**Computed mean nearest-neighbour distance, formation energy and minimum direct gap for a set of crystals of space group Pmm2**

The table below collects the mean nearest-neighbour distance, formation energy and minimum direct gap of 7 crystals of space group Pmm2, all of which were calculated with PBEsol in VASP 6.6.1. The calculations do not indicate whether every crystal listed here can be made, and some of them are so far known only on paper.

| crystal | mean nearest-neighbour distance (Å) | formation energy (eV/atom) | minimum direct gap (eV) |
|---|---|---|---|
| BC2N | 1.54 | -0.26 | 1.8 |
| Nb2O5 | 1.92 | -2.72 | 2.1 |
| Al3GaAs3P | 2.41 | -0.43 | 1.3 |
| KYSO | 2.40 | -2.10 | 1.6 |
| Cd6Te2SeS3 | 2.61 | -0.50 | 0.5 |
| Ca2NbBiO6 | 2.04 | -2.42 | 1.9 |
| Zr2HfSnO8 | 2.06 | -3.09 | 2.6 |

As a rough tendency, rather than a strict rule, the mean nearest-neighbour distance is smaller for those crystals whose minimum direct gap is larger. The comparison between Zr2HfSnO8 and BC2N does not fit this picture. The minimum direct gap of Zr2HfSnO8 is 2.6 eV, larger than the 1.8 eV of BC2N, but the mean nearest-neighbour distance of Zr2HfSnO8 is larger, at 2.06 Å compared with 1.54 Å. Of all the crystals listed, Cd6Te2SeS3 shows the largest mean nearest-neighbour distance (2.61 Å), while the smallest mean nearest-neighbour distance belongs to BC2N (1.54 Å).